Overview of surface energy and mean nearest-neighbour distance in films that contain tungsten

The table lists the surface energy and mean nearest-neighbour distance of 14 films that contain tungsten, calculated with PET-OMat-S in UPET 0.3.1.

```json
[
  {"crystal": "NbW8(100)", "crystal structure": "I4/mmm", "film": "9.5 Å", "surface energy (J/m²)": 3.932, "mean nearest-neighbour distance (Å)": 2.6616},
  {"crystal": "ZrWC2(11-20)", "crystal structure": "P-6m2", "film": "9.3 Å", "surface energy (J/m²)": 3.004, "mean nearest-neighbour distance (Å)": 2.1423},
  {"crystal": "TaWMo(110)", "crystal structure": "Fmm2", "film": "5.3 Å", "surface energy (J/m²)": 2.988, "mean nearest-neighbour distance (Å)": 2.5620},
  {"crystal": "Ta4W(100)", "crystal structure": "I4/m", "film": "10.9 Å", "surface energy (J/m²)": 2.786, "mean nearest-neighbour distance (Å)": 2.7426},
  {"crystal": "TaW(010)", "crystal structure": "Cmme", "film": "9.2 Å", "surface energy (J/m²)": 2.743, "mean nearest-neighbour distance (Å)": 2.7489},
  {"crystal": "Co3W(0001)", "crystal structure": "P6_3/mmc", "film": "4.0 Å", "surface energy (J/m²)": 2.543, "mean nearest-neighbour distance (Å)": 2.3869},
  {"crystal": "CuW(100)", "crystal structure": "P4/nmm", "film": "4.8 Å", "surface energy (J/m²)": 2.391, "mean nearest-neighbour distance (Å)": 2.4997},
  {"crystal": "VW2Si6(010)", "crystal structure": "Immm", "film": "3.9 Å", "surface energy (J/m²)": 2.231, "mean nearest-neighbour distance (Å)": 2.5092},
  {"crystal": "WP(001)", "crystal structure": "Pnma", "film": "9.3 Å", "surface energy (J/m²)": 2.002, "mean nearest-neighbour distance (Å)": 2.4478},
  {"crystal": "WMoSi2Ge2(110)", "crystal structure": "C2/m", "film": "12.0 Å", "surface energy (J/m²)": 1.694, "mean nearest-neighbour distance (Å)": 2.6045},
  {"crystal": "Al4W(110)", "crystal structure": "I4/m", "film": "9.3 Å", "surface energy (J/m²)": 1.597, "mean nearest-neighbour distance (Å)": 2.6516},
  {"crystal": "NbW2SiGe5(010)", "crystal structure": "Cm", "film": "4.7 Å", "surface energy (J/m²)": 1.437, "mean nearest-neighbour distance (Å)": 2.6093},
  {"crystal": "HfWN2O2(010)", "crystal structure": "Pc", "film": "10.1 Å", "surface energy (J/m²)": 0.621, "mean nearest-neighbour distance (Å)": 1.9463},
  {"crystal": "ZrWTe8(100)", "crystal structure": "P422", "film": "13.2 Å", "surface energy (J/m²)": 0.064, "mean nearest-neighbour distance (Å)": 2.8715}
]
```

Sorting by surface energy gives no clear order in mean nearest-neighbour distance. The 3 crystals that contain tantalum have a mean surface energy of 2.839 J/m², the others a mean of 1.956 J/m².